## Table of defect formation energy, outward shift of the neighbours and maximum shift of a host atom for gallium vacancies

For 11 gallium vacancies, the defect formation energy, outward shift of the neighbours and maximum shift of a host atom were computed with PBEsol using the unnamed plane-wave code, and the results are collected in the following table.

```
crystal     crystal structure                                              defect  defect formation energy (eV)  mean outward shift of neighbours (Å)  max. shift of a host atom (Å)
Ga3In2P3S3               Pmm2  Ga vacancy (next to 3 P and 1 S), cell of 32 atoms                           3.8                                  -0.5                            1.4
GaInS2                      –                 Ga vacancy, sheet, cell of 35 atoms                           2.5                                  -0.5                            1.3
Al2Ga4P5N                  C2          Ga vacancy (next to 4 P), cell of 35 atoms                           4.0                                  -0.3                            0.6
GaAlP2                    R3m                        Ga vacancy, cell of 27 atoms                           3.1                                   0.0                            0.5
Ga2AsP                  P-4m2                        Ga vacancy, cell of 31 atoms                           3.8                                  -0.3                            0.4
Zn3Ga2Se6                  R3          Ga vacancy (site 1 of 2), cell of 43 atoms                           4.1                                  -0.2                            0.3
GaInAg2Se4                I-4                        Ga vacancy, cell of 31 atoms                           3.3                                  -0.2                            0.2
ScGaCu2O4               P-3m1                        Ga vacancy, cell of 31 atoms                           6.6                                   0.2                            0.2
Sc3GaN4                P4/mmm                        Ga vacancy, cell of 31 atoms                           4.7                                   0.2                            0.2
ZnGa2O4                spinel                        Ga vacancy, cell of 27 atoms                           9.2                                   0.2                            0.2
GaP               zinc blende                        Ga vacancy, cell of 31 atoms                           3.6                                  -0.2                            0.2
```

The 3 crystals that contain indium have a mean maximum shift of a host atom of 1.0 Å, against 0.3 Å for the rest. The outward shifts of the neighbours roughly run against the maximum shifts of a host atom, with the smaller outward shifts of the neighbours found mostly among the crystals of larger maximum shift of a host atom. A counterexample is the Ga vacancy in GaAlP2, whose maximum shift of a host atom (0.5 Å) is larger than that of the Ga vacancy in Zn3Ga2Se6 (0.3 Å) but whose outward shift of the neighbours (0.0 Å) is larger than the value for the Ga vacancy in Zn3Ga2Se6 (-0.2 Å).

Neutral defects are considered, with energies referred to the pure elements as the source and sink of atoms.